Listed below are the density and volume per atom of 12 crystals of space group R-3m, as calculated in VASP 6.6.1 with optB88-vdW. It should be kept in mind that the mean atomic mass follows from the formula and is therefore not an outcome of the calculations.

```
crystal   density (g/cm³)  volume per atom (Å³)  mean atomic mass (u)
Rh3Pb2S2            9.640                  19.4                 112.5
Zn2N                6.368                  12.6                  48.3
CoPtO2             11.306                  10.5                  71.5
BTe                 5.439                  21.1                  69.2
Bi2S3               6.435                  26.5                 102.8
CoNiO2              6.423                   9.7                  37.4
LaAgO2              5.930                  19.5                  69.7
Ge2Sn3              5.292                  31.5                 100.3
C                   2.221                   9.0                  12.0
Sb2Te3              6.204                  33.5                 125.3
Ni3Pb2S2            8.529                  18.2                  93.5
NaLuSe2             5.999                  24.6                  89.0
```

- In most cases, a higher mean atomic mass is accompanied by a larger volume per atom.
- Compared with NaLuSe2, Rh3Pb2S2 has the higher mean atomic mass (112.5 u against 89.0 u) and nevertheless the smaller volume per atom (19.4 Å³ against 24.6 Å³), contrary to the tendency.
- A further exception is found for Ni3Pb2S2 and BTe. Although Ni3Pb2S2 has the higher mean atomic mass (93.5 u against 69.2 u), its volume per atom of 18.2 Å³ is smaller than that of BTe, which is 21.1 Å³.